**Change in volume per atom and distance to the site's neighbours of point defects in crystals that contain sulfur**

Here are 8 point defects in crystals that contain sulfur. For each I give the change in volume per atom and distance to the site's neighbours as I calculated them at the vdW-DF3-opt2 level with Quantum ESPRESSO.

```
crystal      crystal structure                      defect  change in volume (%)  mean distance to neighbours (Å)
Bi3Te2S                  P-3m1  Sb-doped, cell of 36 atoms                  −0.4                             3.11
Ge8Se7S                     Pm   I-doped, cell of 32 atoms                   0.9                             3.00
HfS3                    P2_1/m   I-doped, cell of 32 atoms                   1.3                             2.88
SnS2                  I4_1/amd  Pb-doped, cell of 24 atoms                   1.4                             2.69
HfPtSn2S8                 P3m1  Se-doped, cell of 36 atoms                   0.6                             2.69
Zn5Cd2Se2S5                R3m                      25% Sb                   1.2                             2.68
PtS2                 CdI2 type                    2.78% Sb                   0.7                             2.63
CuInS2                   I-42d  As-doped, cell of 32 atoms                   0.8                             2.47
```

In this table, change in volume per atom does not follow distance to the site's neighbours in any consistent direction. The spread in distance to the site's neighbours is set by Sb-doped Bi3Te2S, at 3.11 Å, and As-doped CuInS2, at 2.47 Å.